The following table gives the static permittivity, density and refractive index of 6 crystals that contain silicon. The values are results of PBEsol calculations carried out in Quantum ESPRESSO.

| crystal | static relative permittivity | density (g/cm³) | long-wavelength refractive index |
|---|---|---|---|
| TiPtSi (half-Heusler) | 22.95 | 9.05 | 4.23 |
| Zn3Si2GeN6 (C2/m) | 50.06 | 6.39 | 2.70 |
| AlIn2Si3C3N3 (P31m) | 10.93 | 4.93 | 2.60 |
| Al2InSi3C3N3 (P31m) | 10.50 | 4.14 | 2.51 |
| Si2SnO6 (C2) | 5.86 | 3.55 | 1.68 |
| SiO2 (Ama2) | 3.94 | 2.17 | 1.49 |

The order by refractive index and the order by density coincide, with no exception. The density ranges from 2.17 g/cm³ for SiO2 to 9.05 g/cm³ for TiPtSi.